We calculated the minimum direct gaps of 11 crystals that contain rubidium with PBEsol. The runs were done in Elk. The table below collects the results. All structures had been relaxed with PBE before these calculations. The mean atomic mass follows from the composition. It is not an output of the calculations.

| crystal | structure | minimum direct gap (eV) | mean atomic mass (u) |
|---|---|---|---|
| CsRbAu2 | Heusler | 1.81 | 153.08 |
| RbI | rock salt | 3.65 | 106.18 |
| Rb2Se | antifluorite | 1.99 | 83.30 |
| RbBr | rock salt | 4.06 | 82.69 |
| Rb3BrCl2 | P-6m2 | 4.13 | 67.87 |
| Rb2S | antifluorite | 2.26 | 67.67 |
| RbCdCl3 | cubic perovskite | 2.19 | 60.85 |
| RbCl | rock salt | 4.70 | 60.46 |
| Rb2ZrCl6 | Fm-3m | 3.58 | 52.76 |
| RbF | rock salt | 5.43 | 52.23 |
| Rb2SiF6 | Fm-3m | 6.91 | 34.78 |

Among these crystals, the minimum direct gap is largest for Rb2SiF6 (6.91 eV). It is smallest for CsRbAu2 (1.81 eV). In most cases, the crystals with a larger minimum direct gap have a lower mean atomic mass. RbI and RbCdCl3 form an exception. RbI leads in minimum direct gap, with 3.65 eV against 2.19 eV. Its mean atomic mass is higher nonetheless, with 106.18 u against 60.85 u. The minimum direct gap decreases monotonically in RbF 5.43 eV, RbCl 4.70 eV, RbBr 4.06 eV, RbI 3.65 eV, where one element goes down its group. The minimum direct gap barely separates RbI (3.65 eV) from Rb2ZrCl6 (3.58 eV). The mean atomic mass does, with 106.18 u against 52.76 u.